Here are 8 crystals that contain gadolinium with their density of states near the Fermi level, net spin moment per atom and Fermi velocity, calculated with PBE using FLEUR MaX-R8.1. For the geometries, I used structures relaxed with PBEsol.

```
crystal   structure  DOS within 0.2 eV of the Fermi level (states/eV per atom)  net moment per atom (μB)  mean Fermi velocity (×10⁵ m/s)
GdGa           Cmcm                                                       0.82                      3.75                             3.0
Gd2TeSe        R-3m                                                       0.91                      0.00                             2.1
Gd2SiGe        Amm2                                                       0.68                      3.63                             3.3
GdGa           R-3m                                                       0.79                      3.58                             4.7
GdPt3    Cu3Au type                                                       0.67                      1.76                             4.2
GdC       rock salt                                                       1.09                      3.42                             4.1
GdCd      CsCl type                                                       1.05                      3.79                             3.1
GdGa      CsCl type                                                       0.56                      3.55                             4.2
```

Looking at net spin moment per atom, GdCd comes out highest at 3.79 μB and Gd2TeSe lowest at 0.00 μB. I can't see any clear relation between the Fermi velocity and the net spin moment per atom in this table.